Volume per atom, formation energy and maximum zone-centre phonon frequency without LO shift of crystals of space group P6_3mc

Listed here are 11 crystals of space group P6_3mc with their volume per atom, formation energy and maximum zone-centre phonon frequency without LO shift. The values come from calculations with r2SCAN, run in the unnamed code.

| crystal | volume per atom (Å³) | formation energy (eV/atom) | max. phonon at Γ, no LO shift (cm⁻¹) |
|---|---|---|---|
| WSiC2 | 11.64 | 0.2424 | 785.67 |
| TaSiC2 | 12.29 | -0.0079 | 721.71 |
| NbSiC2 | 12.33 | 0.0328 | 715.32 |
| TiRuWC | 12.65 | -0.3852 | 675.58 |
| TaGeC2 | 13.25 | 0.2717 | 640.56 |
| Zn2GeO3 | 13.60 | -1.2439 | 525.13 |
| CuSeCN | 19.54 | 0.2288 | 2194.17 |
| SiGe | 21.30 | 0.0188 | 416.38 |
| La4CdS6O | 22.76 | -2.4349 | 375.45 |
| NaSnP | 25.57 | -0.3951 | 323.57 |
| Zn2HgTe3 | 30.80 | -0.4138 | 194.63 |

Of the crystals listed, CuSeCN has the highest maximum zone-centre phonon frequency without LO shift, 2194.17 cm⁻¹, and Zn2HgTe3 the lowest, 194.63 cm⁻¹. A higher maximum zone-centre phonon frequency without LO shift goes, on the whole, with a smaller volume per atom. Against the trend, CuSeCN combines a higher maximum zone-centre phonon frequency without LO shift than NbSiC2 (2194.17 cm⁻¹ versus 715.32 cm⁻¹) with a larger volume per atom (19.54 Å³ versus 12.33 Å³). The 6 crystals that contain carbon have a mean maximum zone-centre phonon frequency without LO shift of 955.50 cm⁻¹. The others average 367.03 cm⁻¹.